# Crystals of space group P3m1 that contain nitrogen: elastic constant C44 and shear modulus

The table below has 11 crystals of space group P3m1 that contain nitrogen in it. The columns are elastic constant C44 and shear modulus. None of it is measured. It all comes from PET-OMAD-S runs in UPET.

| crystal | C44 (GPa) | shear modulus (GPa) |
|---|---|---|
| AlGa5PN5 | 75 | 80 |
| GaInSbN | 12 | 18 |
| ScGaInN3 | 88 | 94 |
| Ga6PN5 | 74 | 79 |
| Zr5HfCN5 | 175 | 141 |
| Al2AsN | 34 | 31 |
| Ga2In3AsN6 | 47 | 46 |
| GaIn4As3N8 | 31 | 26 |
| HfNb2CN2 | 181 | 142 |
| Al2GaAs2N | 35 | 33 |
| Nb2MoCN2 | 39 | 63 |

Which crystal has the highest shear modulus? That's HfNb2CN2, at 142 GPa. The lowest belongs to GaInSbN, at 18 GPa. Put the shear modulus next to the elastic constant C44. Mostly, when one goes up, so does the other. Here's an exception. The shear modulus of Nb2MoCN2, 63 GPa, is higher than the 46 GPa of Ga2In3AsN6. Even so, the elastic constant C44 of Nb2MoCN2 is lower: 39 GPa, where Ga2In3AsN6 has 47 GPa. Mean shear modulus: 115 GPa for the 3 crystals that contain carbon, 51 GPa for the others.

These results say nothing about whether the crystals can be made. Some of them have only been proposed on paper.